### Computed elastic constant C12 and elastic constant C33 of crystals that contain barium

The elastic constant C12 and elastic constant C33 of 18 crystals that contain barium were calculated with LDA in GPAW and are gathered in the table that follows.

| crystal | structure | C12 (GPa) | C33 (GPa) |
|---|---|---|---|
| BaLiBi | P6_3/mmc | 14 | 43.5 |
| BaPdAs | P-6m2 | 80 | 97.0 |
| BaAgAs | P-6m2 | 50 | 85.9 |
| BaMg2Sb2 | P-3m1 | 25 | 73.6 |
| Ba2AgAuBi2 | P-6m2 | 50 | 51.5 |
| BaTiO3 | R3m | 94 | 291.5 |
| BaCa2Bi2 | P-3m1 | 25 | 39.6 |
| BaLiAs | P6_3/mmc | 19 | 63.3 |
| BaClF | P4/nmm | 32 | 75.1 |
| BaTaNO2 | P4/mmm | 116 | 466.3 |
| BaPd2P2 | I4/mmm | 85 | 169.8 |
| BaLiAs | P-6m2 | 25 | 86.0 |
| Ba2ZrPbO6 | P4/mmm | 114 | 297.1 |
| BaAgAs | P6_3/mmc | 42 | 72.3 |
| BaNaAs | P-6m2 | 37 | 62.4 |
| Ba2PI | R-3m | 18 | 45.7 |
| BaMg2Bi2 | P-3m1 | 23 | 65.2 |
| Ba2SnS3 | P-3m1 | 31 | 77.7 |

The highest elastic constant C33 in the set belongs to BaTaNO2 (466.3 GPa), and the lowest belongs to BaCa2Bi2 (39.6 GPa). As a rule, though with exceptions, a crystal whose elastic constant C12 is higher also has a higher elastic constant C33. Compare Ba2AgAuBi2 with BaLiAs (P-6m2). The former has the higher elastic constant C12, 50 GPa against 25 GPa, but its elastic constant C33 is lower, 51.5 GPa against 86.0 GPa. Averaged over the 3 crystals that contain oxygen, the elastic constant C33 is 351.6 GPa, against 73.9 GPa for the rest.